Calculation record: density of states near the Fermi level, maximum atomic spin moment and degree of spin polarisation near the Fermi level of crystals that contain indium

For 7 crystals that contain indium, the density of states near the Fermi level, maximum atomic spin moment and degree of spin polarisation near the Fermi level were calculated with PBEsol, using VASP 6.6.1, and are listed below. The structures used here come from a prior relaxation with PBE. The column of mean atomic mass is derived from the formula alone.

| crystal | structure | DOS within 0.2 eV of the Fermi level (states/eV per atom) | max. spin moment of an atom (μB) | mean atomic mass (u) | degree of spin polarisation (%) |
|---|---|---|---|---|---|
| ZrInFeAu | P4mm | 0.556 | 1.596 | 115 | 8.98 |
| TiIn | WC type | 1.309 | 0.314 | 81 | 29.28 |
| TiInAs2 | P3m1 | 0.715 | 0.651 | 78 | 45.10 |
| ZrMnInAu | P4mm | 0.788 | 3.143 | 114 | 47.39 |
| InCoNi | P6_3/mmc | 1.291 | 0.740 | 77 | 47.41 |
| Mn2In2N3Cl3 | P-6m2 | 0.178 | 3.846 | 49 | 67.57 |
| AlInCuO4 | R3m | 0.412 | 0.606 | 38 | 80.96 |

Across the table, the degree of spin polarisation near the Fermi level mostly decreases as the mean atomic mass increases. Compared with TiIn, ZrMnInAu has a higher mean atomic mass (114 u against 81 u) but a degree of spin polarisation near the Fermi level that is higher (47.39 % against 29.28 %). This pair runs against the tendency. The degree of spin polarisation near the Fermi level is highest for AlInCuO4, at 80.96 %, and lowest for ZrInFeAu, at 8.98 %.